## Results for selenium-doped crystals that contain sulfur: gap between filled and empty levels and substitution energy

Runs with r2SCAN in GPAW give the gap between filled and empty levels and substitution energy of 12 selenium-doped crystals that contain sulfur shown below.

| crystal | crystal structure | defect | gap between filled and empty levels (eV) | substitution energy (eV) |
|---|---|---|---|---|
| CdHgS2 | R3m | Se-doped, cell of 28 atoms | 0.5 | 0.10 |
| HfS2 | – | Se-doped, sheet, cell of 36 atoms | 1.6 | 0.42 |
| KPt2S3 | R-3m | Se-doped, cell of 24 atoms | 1.3 | 0.19 |
| Zn2HgS3 | P3m1 | Se-doped, cell of 36 atoms | 0.6 | 0.26 |
| KS | P-62m | Se-doped, cell of 36 atoms | 1.7 | 0.07 |
| PbS | rock salt | Se-doped, cell of 32 atoms | 0.6 | 0.08 |
| MgCdS2 | P3m1 | Se-doped, cell of 36 atoms | 2.4 | 0.33 |
| ZrHfSn2S8 | C2/m | Se-doped, cell of 24 atoms | 0.6 | 0.32 |
| CuAgS | Pnma | Se-doped, cell of 24 atoms | 0.6 | 0.23 |
| Zr3HfSi4S4 | I4mm | Se-doped, cell of 24 atoms | 0.0 | 0.64 |
| Pb3TeS2 | P-3m1 | Se-doped, cell of 24 atoms | 0.5 | -0.36 |
| Sn2TeS | R-3m | Se-doped, cell of 28 atoms | 0.0 | -0.03 |

In this set, gaps between filled and empty levels do not follow substitution energies in any clear way.

The defect energies use the pure elements as the source and sink of atoms. The defects themselves are neutral.